The table below lists the density of states near the Fermi level and volume per atom of 11 crystals that contain nitrogen, calculated at the PBE level with VASP.

\begin{tabular}{lrrr}
\hline
crystal & structure & DOS within 0.2 eV of the Fermi level (states/eV per atom) & volume per atom (Å³) \\
\hline
TcN & rock salt & 1.06 & 9.94 \\
ZrRu2MoN2 & P4mm & 0.83 & 12.93 \\
CrW2N3 & P-6m2 & 0.75 & 9.88 \\
Mn3GaN & Pm-3m & 0.72 & 10.74 \\
Ti2CN & Imm2 & 0.66 & 10.32 \\
FeN & NiAs type & 0.55 & 8.08 \\
Ta5VN3 & Cm & 0.42 & 13.05 \\
Hf2TiC2N & P-3m1 & 0.18 & 11.54 \\
AlGa3As2N2 & Cm & 0.15 & 17.09 \\
AlIn3SbN3 & Pmm2 & 0.14 & 18.55 \\
Ga4AsPN2 & P3m1 & 0.08 & 16.69 \\
\hline
\end{tabular}

The volume per atom ranges from 8.08 Å³ for FeN to 18.55 Å³ for AlIn3SbN3. Broadly, volume per atom and density of states near the Fermi level move in opposite directions: where the volume per atom is larger, the density of states near the Fermi level is usually lower.

Compare ZrRu2MoN2 with FeN: volume per atom 12.93 Å³ against 8.08 Å³, density of states near the Fermi level 0.83 states/eV per atom against 0.55 states/eV per atom. Here the larger volume per atom comes with a higher density of states near the Fermi level, contrary to the tendency. ZrRu2MoN2 and Ta5VN3 have nearly the same volume per atom (12.93 Å³ and 13.05 Å³) but clearly different densities of states near the Fermi level (0.83 states/eV per atom and 0.42 states/eV per atom). For the 3 entries that contain gallium, the mean volume per atom is 14.84 Å³. The remaining entries have a mean of 11.79 Å³.